**Results for silicon-doped crystals: change in volume per atom and distance to the site's neighbours**

Using the unnamed code at the r2SCAN level, we obtain the change in volume per atom and distance to the site's neighbours of 10 silicon-doped crystals, listed in the table.

| crystal | crystal structure | defect | change in volume (%) | mean distance to neighbours (Å) |
|---|---|---|---|---|
| VO2 | P4_2/mnm | Si-doped, cell of 24 atoms | 5.4 | 1.766 |
| BaHfN2 | P4/nmm | Si-doped, cell of 32 atoms | 4.3 | 2.539 |
| GaCuSe2 | P-4m2 | Si-doped, cell of 32 atoms | 0.4 | 2.373 |
| TaNbP2 | Cm | Si-doped, cell of 36 atoms | 0.3 | 2.566 |
| HgS | zinc blende | Si-doped, cell of 54 atoms | 0.2 | 2.174 |
| GaAs | Pa-3 | Si-doped, cell of 64 atoms | 0.1 | 2.427 |
| GaInS3 | R3c | Si-doped, cell of 40 atoms | 0.1 | 2.431 |
| Ti2GaC | P6_3/mmc | Si-doped, cell of 32 atoms | -0.7 | 2.923 |
| AgInTe2 | P-4m2 | Si-doped, cell of 32 atoms | -0.9 | 2.600 |
| Sn | diamond | Si-doped, cell of 32 atoms | -1.6 | 2.654 |

The distance to the site's neighbours is largest for Si-doped Ti2GaC, at 2.923 Å, and smallest for Si-doped VO2, at 1.766 Å. The table shows a tendency for the change in volume per atom to decrease as the distance to the site's neighbours increases.

Si-doped BaHfN2 departs from this tendency. Its distance to the site's neighbours is larger than that of Si-doped HgS (2.539 Å against 2.174 Å), but its change in volume per atom is larger (4.3 % against 0.2 %). Close values of the distance to the site's neighbours (2.539 Å for Si-doped BaHfN2, 2.566 Å for Si-doped TaNbP2) do not bring close values of the change in volume per atom, which are 4.3 % and 0.3 %.